# Crystals that contain cerium: mean nearest-neighbour distance and density

Below are mean nearest-neighbour distance and density of 6 crystals that contain cerium. None of the values is measured. They were computed in GPAW with MS2.

```
crystal     structure  mean nearest-neighbour distance (Å)  density (g/cm³)
LaCeTa2SeS       P4mm                                 2.80             8.47
CeO         rock salt                                 2.46             8.66
CeGa6Pd        P4/mmm                                 2.59             7.56
CeS         rock salt                                 2.82             6.36
LaCeTa2S2        P4mm                                 2.75             8.29
LaCeTa2Se2       P4mm                                 2.85             8.73
```

Knowing the density of a crystal here says little about its mean nearest-neighbour distance.